Listed below are the Drude plasma energy, bulk modulus and elastic constant C44 of 10 crystals of space group P3m1 that contain ruthenium, as obtained from calculations at the PBEsol level with the unnamed plane-wave code. These calculations do not indicate whether each crystal can be produced. Some of the crystals considered exist only on paper.

| crystal | Drude plasma energy (eV) | bulk modulus (GPa) | C44 (GPa) |
|---|---|---|---|
| Al3NiCuRu | 5.33 | 172.42 | 38 |
| Cu2AgRu | 6.26 | 184.60 | 47 |
| CuAgIrRu | 6.18 | 219.74 | 52 |
| AgIrRuMo | 6.12 | 248.65 | 65 |
| Al3NiIrRu | 4.61 | 212.14 | 75 |
| AlNiRu | 3.41 | 213.33 | 82 |
| Al3CoNiRu | 4.34 | 194.33 | 87 |
| NiCuRu | 6.06 | 235.10 | 89 |
| NiRhRu2 | 6.50 | 294.97 | 100 |
| ZrHfRuN3 | 4.87 | 296.50 | 189 |

ZrHfRuN3 shows the highest elastic constant C44 in the set, 189 GPa, while the lowest elastic constant C44, 38 GPa, is found for Al3NiCuRu. A positive relation between elastic constant C44 and bulk modulus is apparent. Crystals whose elastic constant C44 is higher generally have a higher bulk modulus, though not in every case.

Al3CoNiRu and CuAgIrRu go against this tendency. Al3CoNiRu has the higher elastic constant C44 of the two (87 GPa against 52 GPa). Yet its bulk modulus is lower: 194.33 GPa against 219.74 GPa. A further exception concerns AlNiRu and AgIrRuMo: AlNiRu has the higher elastic constant C44 (82 GPa against 65 GPa), yet its bulk modulus is lower than that of AgIrRuMo (213.33 GPa against 248.65 GPa).